Elastic constant C33, bulk modulus and mean nearest-neighbour distance of crystals of space group R-3

We worked through 13 crystals of space group R-3 in UPET, computing the elastic constant C33, bulk modulus and mean nearest-neighbour distance of each with PET-OMAD-S, and the results went into the table below.

```
crystal    C33 (GPa)  bulk modulus (GPa)  mean nearest-neighbour distance (Å)
ZrTiTa12      198.88              160.78                                2.821
AlInTe3        73.06               51.12                                2.796
CuAu5Sn6      153.87               84.51                                2.733
CuAg5Sn6      114.16               69.66                                2.721
Ge             92.91               58.43                                2.478
AlInS3        138.58               87.60                                2.426
La2ZnNiS6      82.52               75.82                                2.413
Si            165.97               82.41                                2.360
CdSnO3        161.13              138.86                                2.092
LiTaO3        111.02               88.02                                1.957
Li2WGeO6      301.55              159.72                                1.906
MgNiO3        245.12              173.15                                1.889
LiAsF6         50.55               16.44                                1.814
```

Of all the crystals, Li2WGeO6 had the highest elastic constant C33, 301.55 GPa, and LiAsF6 had the lowest elastic constant C33, 50.55 GPa. As a tendency rather than a strict rule, the crystals with the higher bulk moduli also had the higher elastic constants C33. Take LiTaO3 and Si. LiTaO3 had a higher bulk modulus (88.02 GPa vs. 82.41 GPa) but a lower elastic constant C33 (111.02 GPa vs. 165.97 GPa), which went against the trend. ZrTiTa12 had a bulk modulus of 160.78 GPa and Li2WGeO6 one of 159.72 GPa, nearly equal, yet the elastic constant C33 of ZrTiTa12 was 198.88 GPa and that of Li2WGeO6 was 301.55 GPa. Among the 4 crystals that contain oxygen, the average elastic constant C33 was 204.71 GPa, against 118.94 GPa among all the others.